# Films that contain titanium and their work function, surface energy and mean nearest-neighbour distance

The table below gives the work function, surface energy and mean nearest-neighbour distance of 8 films that contain titanium. All values come from PBEsol calculations carried out in GPAW.

\begin{tabular}{lrrrrr}
\hline
crystal & crystal structure & film & work function (eV) & surface energy (J/m²) & mean nearest-neighbour distance (Å) \\
\hline
TiRu(110) & CsCl type & 12.9 Å & 4.6 & 2.826 & 2.59 \\
TiMoSi4(110) & F222 & 4.0 Å & 4.3 & 2.146 & 2.53 \\
Ti2N(001) & I4\_1/amd & 6.6 Å & 3.6 & 2.130 & 2.04 \\
ZrTi2CN2(110) & I4mm & 4.4 Å & 2.8 & 1.711 & 2.08 \\
Ti2CN(010) & Cmmm & 10.6 Å & 3.5 & 1.661 & 2.06 \\
TiGe2(100) & Fddd & 5.0 Å & 4.0 & 1.654 & 2.51 \\
TiSe(010) & Pnma & 5.1 Å & 4.0 & 1.227 & 2.47 \\
TiWTe8(100) & P422 & 12.9 Å & 4.8 & 0.227 & 2.82 \\
\hline
\end{tabular}

As a rule, though not without exception, the crystals with the larger mean nearest-neighbour distance also show the larger work function. ZrTi2CN2(110) and Ti2N(001) depart from the trend. With a mean nearest-neighbour distance of 2.08 Å, ZrTi2CN2(110) exceeds Ti2N(001) (2.04 Å), yet the work function of ZrTi2CN2(110), 2.8 eV, is smaller than that of Ti2N(001), 3.6 eV.